## Crystals of two elements: effective electron mass and minimum direct gap

The table below covers 13 crystals of two elements. The effective electron mass and minimum direct gap in it were calculated with revPBE, using SIESTA.

| crystal | structure | electron mass (mₑ) | minimum direct gap (eV) |
|---|---|---|---|
| TiO2 | P6_222 | 1.201 | 3.375 |
| SnO2 | P6_222 | 0.558 | 1.757 |
| GeO2 | P6_222 | 0.499 | 2.649 |
| Ta3N5 | Cmcm | 0.422 | 1.483 |
| Nb3N5 | Cmcm | 0.392 | 1.016 |
| WO3 | Cmcm | 0.391 | 1.501 |
| Al4C3 | R-3m | 0.344 | 1.980 |
| AlP | zinc blende | 0.338 | 3.183 |
| BP | zinc blende | 0.315 | 3.398 |
| SiC | zinc blende | 0.297 | 4.558 |
| MgTe | wurtzite | 0.185 | 2.499 |
| InP | wurtzite | 0.039 | 0.457 |
| InP | zinc blende | 0.036 | 0.447 |

For minimum direct gap, the two ends are SiC at 4.558 eV and InP (zinc blende) at 0.447 eV. For minimum direct gap and effective electron mass, there's no clear pattern across the table. For TiO2 and BP the minimum direct gap hardly differs (3.375 eV and 3.398 eV), while the effective electron mass clearly does (1.201 mₑ and 0.315 mₑ).